**Computed elastic constant C44, elastic constant C11, elastic constant C33 and mean nearest-neighbour distance for a set of crystals that contain platinum**

Each row of the table corresponds to one of 18 crystals that contain platinum and gives its elastic constant C44, elastic constant C11, elastic constant C33 and mean nearest-neighbour distance. The values were calculated with PET-OMat-S using UPET.

| crystal | structure | C44 (GPa) | C11 (GPa) | C33 (GPa) | mean nearest-neighbour distance (Å) |
|---|---|---|---|---|---|
| NiPtRuSi6 | P3m1 | 32.99 | 188 | 200.19 | 2.39 |
| CoPt2IrSi8 | R3m | 22.33 | 200 | 208.49 | 2.40 |
| Fe2NiPt2 | I4mm | 96.13 | 236 | 200.34 | 2.51 |
| Pt2RuMo3Si3 | P3m1 | 21.86 | 252 | 280.64 | 2.51 |
| Pt6Si2Pb | P-6 | 25.43 | 152 | 197.54 | 2.53 |
| Fe6CuPt | P4/mmm | 92.86 | 173 | 147.36 | 2.54 |
| Ni4PdPt2 | R3m | 62.71 | 338 | 327.02 | 2.55 |
| Zn3Pt2 | P6_3/mmc | 32.59 | 108 | 193.12 | 2.58 |
| Cu5Pt2 | R-3m | 49.91 | 289 | 261.79 | 2.59 |
| Fe3Co3Pt2 | P-4m2 | 105.64 | 223 | 216.00 | 2.59 |
| NiPtIr2 | P3m1 | 56.50 | 455 | 400.56 | 2.63 |
| CoPd6Pt | R-3m | 12.43 | 255 | 300.39 | 2.65 |
| TiAlPt2 | P4/mmm | 104.74 | 215 | 252.89 | 2.69 |
| Co2Pd5Pt | P4/mmm | 93.74 | 212 | 210.21 | 2.73 |
| Pt4W | I4/m | 135.40 | 367 | 353.41 | 2.75 |
| BaSrPt2AsP | P-3m1 | 25.26 | 130 | 92.39 | 2.76 |
| CuPtTe2 | P4/mmm | 8.92 | 114 | 177.68 | 2.76 |
| Y3Pt4 | R-3 | 28.55 | 140 | 186.78 | 2.86 |

- Looking at the elastic constant C33 and the elastic constant C11 side by side, the two tend to increase together: a higher elastic constant C33 mostly comes with a higher elastic constant C11.
- An example that runs the other way is Zn3Pt2, whose elastic constant C33 of 193.12 GPa is higher than the 147.36 GPa of Fe6CuPt, while its elastic constant C11, 108 GPa, is lower than the 173 GPa found for Fe6CuPt.
- Splitting the table into the 4 crystals that contain nickel and all others gives mean elastic constants C11 of 304 GPa and 202 GPa, respectively.